We calculated the band gaps of 16 crystals that contain lithium with HSE06, using VASP. The results are collected in the table. The calculations used structures that had first been relaxed with r2SCAN. The mean atomic mass is given by the formula of each crystal and was not computed.

| crystal | structure | mean atomic mass (u) | band gap (eV) |
|---|---|---|---|
| LiH | rock salt | 4.0 | 4.04 |
| NaLi3H4 | Pm-3m | 6.0 | 4.51 |
| LiBO2 | I-42d | 12.4 | 9.21 |
| NaLi2As | Heusler | 27.9 | 1.76 |
| LiNbO3 | R-3 | 29.6 | 5.50 |
| LiGaMo2O8 | P-1 | 33.0 | 5.03 |
| Li3Sb | P6_3/mmc | 35.6 | 1.03 |
| LiTi2BiO6 | R3 | 40.8 | 4.00 |
| Li2HfTeO6 | R3 | 41.6 | 4.97 |
| LiAgPdH2 | Cmcm | 44.6 | 0.00 |
| LiBiTeO6 | Imma | 48.8 | 1.62 |
| LiZnAs | half-Heusler | 49.1 | 1.61 |
| LiLaCu2P2 | P-3m1 | 55.8 | 0.00 |
| LiAu2F4 | spinel | 68.1 | 0.00 |
| LiIn5Se8 | F-43m | 86.6 | 0.61 |
| LiBiTe2 | R-3m | 117.8 | 1.59 |

If we separate the 6 crystals that contain oxygen from the rest, their mean band gap is 5.05 eV, against 1.51 eV for the rest. In most cases, the crystals with a higher mean atomic mass are those with a smaller band gap. Compare LiNbO3 with LiH. The mean atomic mass of LiNbO3 is higher (29.6 u against 4.0 u), while its band gap is larger (5.50 eV against 4.04 eV), contrary to the tendency. We also find the tendency broken for Li2HfTeO6 relative to NaLi2As. Even though the mean atomic mass of Li2HfTeO6 is higher (41.6 u, against 27.9 u for NaLi2As), the computed band gap of Li2HfTeO6, 4.97 eV, is larger than the 1.76 eV obtained for NaLi2As.